Density, band gap and volume per atom of crystals of space group Pa-3

For 10 crystals of space group Pa-3, density, band gap and volume per atom were calculated with rSCAN in VASP, and the table gives the results. Mean atomic mass needs no calculation and is derived from the formula.

```
crystal	density (g/cm³)	band gap (eV)	mean atomic mass (u)	volume per atom (Å³)
PtP2	9.1	1.28	86	15.6
HfTe2	8.1	0.00	145	29.8
CdTe2	6.5	0.69	123	31.5
CdO2	6.4	1.86	48	12.6
SiSb2	6.0	0.00	91	25.1
PdP2	5.9	0.15	56	15.7
NiP2	5.0	0.00	40	13.4
CdS2	4.6	1.58	59	21.3
SiN2	4.3	5.76	19	7.3
SiP2	3.2	0.00	30	15.6
```

Density ranges from 3.2 g/cm³ for SiP2 to 9.1 g/cm³ for PtP2. As a rule, though not in every case, the crystals with a higher mean atomic mass also have a higher density.

The tendency fails for CdTe2 and PtP2: mean atomic mass 123 u against 86 u, density 6.5 g/cm³ against 9.1 g/cm³. The crystal with the higher mean atomic mass, CdTe2, has the lower density. The lower density of CdTe2 compared with PtP2, despite heavier atoms, comes from a larger volume per atom: 31.5 Å³ against 15.6 Å³.